**Calculated minimum direct gaps for crystals that contain indium**

Using FLEUR MaX-R8.1 with PBEsol, the minimum direct gaps were calculated for 7 crystals that contain indium. The table shows the results. The mean atomic mass is not a result of the calculations. It follows directly from the formula.

| crystal | minimum direct gap (eV) | mean atomic mass (u) |
|---|---|---|
| In4BrCl3 (P4/mmm) | 0.73 | 81 |
| NaInICl (P4/mmm) | 0.78 | 75 |
| LiInPI (R3m) | 1.01 | 70 |
| InO (I4/mmm) | 0.59 | 65 |
| Y3In2N5 (R-3m) | 0.99 | 57 |
| GaInO3 (R32) | 1.79 | 47 |
| Sc3In2N5 (Immm) | 1.08 | 43 |

Of all the crystals listed, GaInO3 has the largest minimum direct gap (1.79 eV) and InO the smallest (0.59 eV). A higher mean atomic mass mostly goes with a smaller minimum direct gap in this table. NaInICl goes against this tendency. Its mean atomic mass is higher than that of InO (75 u against 65 u), yet its minimum direct gap, 0.78 eV, is larger than the 0.59 eV of InO.